## Net spin moment per atom, density and volume per atom in a set of crystals of three elements

We used SIESTA 5.4.2 with LDA to calculate the net spin moment per atom, density and volume per atom of 8 crystals of three elements. The table shows what came out.

| crystal | structure | net moment per atom (μB) | density (g/cm³) | volume per atom (Å³) |
|---|---|---|---|---|
| CuSO4 | F-43m | 0.163 | 2.27 | 19.458 |
| LiCu2F4 | spinel | 0.142 | 4.60 | 10.825 |
| CaFeO2 | P4/mmm | 0.655 | 4.90 | 10.844 |
| VFeO4 | Cmmm | 0.253 | 5.33 | 8.874 |
| Sr2CrO4 | I4/mmm | 0.257 | 5.64 | 12.251 |
| MnNiO3 | R-3 | 0.201 | 6.18 | 8.692 |
| TlCo2S2 | I4/mmm | 0.276 | 7.77 | 16.511 |
| Mn2AuPd | Heusler | 2.059 | 11.75 | 14.596 |

In general, the net spin moment per atom and the density go up together, although not in every case. CaFeO2 and MnNiO3 depart from this pattern. The net spin moment per atom is larger for CaFeO2 (0.655 μB) than for MnNiO3 (0.201 μB), yet the density of CaFeO2, at 4.90 g/cm³, is lower than the 6.18 g/cm³ found for MnNiO3. The net spin moment per atom ranges from 0.142 μB for LiCu2F4 up to 2.059 μB for Mn2AuPd.